### Table of elastic constant C11 and Drude plasma energy for crystals that contain tantalum

Below, the elastic constant C11 and Drude plasma energy are listed for 11 crystals that contain tantalum. These values were obtained from calculations with PBEsol in the unnamed code.

| crystal | structure | C11 (GPa) | Drude plasma energy (eV) |
|---|---|---|---|
| Ta2VCN2 | P3m1 | 604.06 | 3.7 |
| Ta3Ru2W | P4/mmm | 375.35 | 3.9 |
| TaRuGe | P4/nmm | 252.27 | 4.3 |
| Ta3WC2 | P3m1 | 511.72 | 4.6 |
| TaAlNiRu | P4mm | 274.21 | 4.7 |
| Ta2GaC | R3m | 375.61 | 5.0 |
| TiTaCu | P4/nmm | 215.30 | 5.3 |
| TiTaRuW | F-43m | 387.27 | 5.4 |
| TiTaVC3 | I4mm | 593.28 | 5.5 |
| TaVWC2 | R3m | 507.50 | 5.6 |
| ZrTaC2 | P4/mmm | 548.35 | 6.4 |

In this table, the elastic constant C11 does not follow the Drude plasma energy in any clear way. Although their Drude plasma energies are nearly the same, 5.4 eV for TiTaRuW and 5.5 eV for TiTaVC3, the two differ clearly in elastic constant C11: 387.27 GPa for TiTaRuW, 593.28 GPa for TiTaVC3.